# Values of Fermi velocity and volume per atom in crystals that contain magnesium

Calculations with PBE in VASP supplied the Fermi velocity and volume per atom of the 7 crystals that contain magnesium shown in the table.

| crystal | structure | mean Fermi velocity (×10⁵ m/s) | volume per atom (Å³) |
|---|---|---|---|
| MgAg3 | Cmmm | 11.15 | 18.136 |
| MgZn | Pmma | 9.84 | 17.947 |
| LiMg2Ge | Heusler | 7.79 | 19.135 |
| YMgCdAu | F-43m | 6.36 | 21.909 |
| CaMg | R-3m | 4.77 | 32.953 |
| MgCuPI | P4/mmm | 4.20 | 21.027 |
| MgZrTlAg | F-43m | 4.11 | 21.187 |

- Of all entries, the largest volume per atom belongs to CaMg (32.953 Å³) and the smallest volume per atom to MgZn (17.947 Å³).
- As the volume per atom increases, the Fermi velocity tends to decrease.
- Take YMgCdAu and MgCuPI. The volume per atom of YMgCdAu is larger, 21.909 Å³ against 21.027 Å³, but its Fermi velocity, 6.36 ×10⁵ m/s, is higher than that of MgCuPI, 4.20 ×10⁵ m/s.
- Another counterexample is CaMg, whose volume per atom is larger than that of MgZrTlAg (32.953 Å³ against 21.187 Å³), while its Fermi velocity, at 4.77 ×10⁵ m/s, is higher than the 4.11 ×10⁵ m/s of MgZrTlAg.

These calculations do not show whether every crystal listed can actually be made. Some are known only on paper.